Calculations with HSE03 in VASP 6.6.1 give the minimum direct gaps of the 8 crystals of space group P3m1 listed in the table below. A word on the structures: they were relaxed with PBE+D3(BJ) before the calculations reported here. One column stands apart: the mean atomic mass is fixed by the formula and is not a result of the calculations.

| crystal | minimum direct gap (eV) | mean atomic mass (u) |
|---|---|---|
| Na2CuBr2Cl | 3.2 | 50.8 |
| W2Mo2SeS7 | 1.9 | 71.9 |
| ZrHf3Se5S3 | 1.7 | 93.1 |
| WMoTeSe3 | 1.7 | 107.4 |
| ScInCS | 1.5 | 51.0 |
| ZrSeS | 1.3 | 67.4 |
| W2Mo2Se5S3 | 1.2 | 87.6 |
| Sn4Se3S5 | 1.2 | 72.7 |

Between the mean atomic mass and the minimum direct gap no clear relation can be seen in this table.